# Crystals of space group Pmn2_1 that contain selenium: effective hole mass and density

We calculated the effective hole mass and density of 12 crystals of space group Pmn2_1 that contain selenium with PBEsol, using VASP 6.6.1, and collected the results in the table.

```
crystal       hole mass (mₑ)  density (g/cm³)
Mg2GaAgSe2S2           0.923             3.97
MgZnSe2                0.366             4.24
AlGaSe3                0.893             4.27
Mg2GaAgSe4             0.447             4.45
MgCu2SiSe4             0.370             4.75
Sb2SeSI2               0.741             5.14
La2SeSO                0.978             5.77
In2SeS                 0.283             5.81
Ba2CdHgSe4             1.231             6.31
FeSeS                  0.745             6.39
LiBiTeSe               0.585             6.55
HgGeSe2                0.312             7.61
```

Sorting by density does not sort the crystals by effective hole mass in any clear way, so the two seem unrelated in this table.